This table holds the distance to the site's neighbours and substitution energy that I calculated for 9 bismuth-doped crystals. The calculations were done with PET-OMAD-S in UPET 0.3.1.

| crystal | crystal structure | defect | mean distance to neighbours (Å) | substitution energy (eV) |
|---|---|---|---|---|
| Zr2TaNbN4 | Pmm2 | Bi-doped, cell of 32 atoms | 2.3797 | 6.2 |
| Li2Mg3As2Se | P4/mmm | Bi-doped, cell of 32 atoms | 2.7914 | 3.3 |
| TaS2 | – | Bi-doped, sheet, cell of 36 atoms | 2.8347 | 2.7 |
| BeTe | wurtzite | Bi-doped, cell of 36 atoms | 2.4454 | 2.2 |
| AlGa2As2N | Imm2 | Bi-doped, cell of 30 atoms | 2.5998 | 1.6 |
| InSbTe3 | – | Bi-doped, sheet, cell of 20 atoms | 3.1160 | 0.9 |
| TaPbS2 | P6_3/mmc | Bi-doped, cell of 32 atoms | 2.8714 | 0.1 |
| Sc5Pb3 | P6_3/mcm | Bi-doped, cell of 32 atoms | 3.1755 | -0.4 |
| Li3Pb | Fm-3m | Bi-doped, cell of 32 atoms | 2.8561 | -0.7 |

The substitution energy and the distance to the site's neighbours tend to move in opposite directions: a higher substitution energy usually comes with a smaller distance to the site's neighbours. This does not hold for Bi-doped Li2Mg3As2Se and Bi-doped BeTe. Although Bi-doped Li2Mg3As2Se has the higher substitution energy (3.3 eV against 2.2 eV), its distance to the site's neighbours of 2.7914 Å is larger than that of Bi-doped BeTe, 2.4454 Å. I separated the 3 crystals that contain lead from the rest. Their mean distance to the site's neighbours is 2.9677 Å, that of the rest 2.6945 Å. I find the largest distance to the site's neighbours for Bi-doped Sc5Pb3 (3.1755 Å) and the smallest for Bi-doped Zr2TaNbN4 (2.3797 Å). The defects are neutral, and their energies are for atoms exchanged with the pure elements.